# Exercise: comparing maximum shift of a host atom and density of states near the Fermi level across point defects in crystals that contain strontium

Using PBEsol as implemented in the unnamed code, the maximum shift of a host atom and density of states near the Fermi level were calculated for 14 point defects in crystals that contain strontium. The results are shown below.

\begin{tabular}{lrrrr}
\hline
crystal & crystal structure & defect & max. shift of a host atom (Å) & DOS within 0.4 eV of the Fermi level (states/eV per atom) \\
\hline
Sr2AlGa3Au4 & P-4m2 & Ga-on-Au antisite (site 1 of 3), cell of 30 atoms & 0.10 & 0.43 \\
SrZn2Sb2 & P-3m1 & Sr vacancy, cell of 29 atoms & 0.11 & 0.22 \\
SrCu2O3 & Cmmm & Li interstitial, cell of 37 atoms & 0.14 & 0.31 \\
SrCaZr2Al8 & R3m & Al-on-Zr antisite (next to 12 Al, 1 Sr and 3 Zr), cell of 36 atoms & 0.18 & 0.48 \\
Sr3Fe2CuO6 & P4/mmm & O interstitial, cell of 49 atoms & 0.19 & 0.37 \\
SrNi2Ge & P6\_3/mmc & Ge-on-Ni antisite, cell of 32 atoms & 0.21 & 0.59 \\
Sr2Fe2Se2OF2 & I4/mmm & Fe vacancy, cell of 35 atoms & 0.26 & 0.46 \\
SrCaIr3O8 & R3m & Ca-on-Ir antisite, cell of 26 atoms & 0.27 & 0.54 \\
SrGa2Au2 & P4/nmm & Ga vacancy (5-fold site), cell of 29 atoms & 0.28 & 0.45 \\
SrNiAgAs2 & I-4m2 & As-on-Ag antisite, +2\% biaxial strain in the (001) plane, cell of 25 atoms & 0.48 & 0.43 \\
SrPtSb & P-6m2 & Sb-on-Pt antisite, +0.75\% biaxial strain in the (0001) plane, cell of 24 atoms & 0.65 & 0.44 \\
Sr2AlMoO6 & Fm-3m & O interstitial, cell of 41 atoms & 0.66 & 0.28 \\
Ba2SrSi6 & P-1 & Sr interstitial, cell of 37 atoms & 0.98 & 0.39 \\
CsSrGa4H4 & P2/m & C interstitial, cell of 41 atoms & 2.68 & 0.13 \\
\hline
\end{tabular}

Of the crystals in the table, the C interstitial in CsSrGa4H4 has the largest maximum shift of a host atom, 2.68 Å, and the Ga-on-Au antisite in Sr2AlGa3Au4 the smallest, 0.10 Å. Comparing the density of states near the Fermi level and the maximum shift of a host atom column, we find no clear trend between them. Averaged over the 3 crystals that contain gallium, the maximum shift of a host atom is 1.02 Å, against 0.38 Å for the remaining crystals.